**Calculated Fermi velocity and density of states near the Fermi level of crystals of space group R-3m**

The Fermi velocity and density of states near the Fermi level shown below were not measured but calculated, with RPBE in Quantum ESPRESSO 7.5, for 10 crystals of space group R-3m. The geometry of each crystal was taken from a previous relaxation, which used PBEsol as its method. One column needs no calculation at all: the mean atomic mass comes straight from the formula of each crystal.

| crystal | mean Fermi velocity (×10⁵ m/s) | mean atomic mass (u) | DOS within 0.2 eV of the Fermi level (states/eV per atom) |
|---|---|---|---|
| VMoC2 | 5.105 | 42.7 | 0.6 |
| NaVS2 | 0.777 | 34.5 | 1.0 |
| LiTiS2 | 3.396 | 29.7 | 0.6 |
| TiTaSi2 | 4.110 | 71.2 | 0.6 |
| TaMoC2 | 5.842 | 75.2 | 0.4 |
| NaVSe2 | 0.904 | 58.0 | 1.1 |
| ZrMoN2 | 4.767 | 53.8 | 0.5 |
| Lu2Y | 2.655 | 146.3 | 1.5 |
| YHf2 | 2.972 | 148.6 | 1.2 |
| CuAuO2 | 3.286 | 73.1 | 0.5 |

Of all the crystals listed, Lu2Y has the highest density of states near the Fermi level (1.5 states/eV per atom) and TaMoC2 the lowest (0.4 states/eV per atom). As a rule of thumb for this table, a higher Fermi velocity mostly comes with a lower density of states near the Fermi level, even if not every pair of crystals follows it. An exception can be found in VMoC2 and CuAuO2. With 5.105 ×10⁵ m/s, VMoC2 has a higher Fermi velocity than CuAuO2 with 3.286 ×10⁵ m/s, yet its density of states near the Fermi level (0.6 states/eV per atom) is higher than the density of states near the Fermi level of CuAuO2 (0.5 states/eV per atom). If we separate the crystals that contain molybdenum from the others, we find a mean density of states near the Fermi level of 0.5 states/eV per atom for these 3 and 0.9 states/eV per atom for the remaining ones.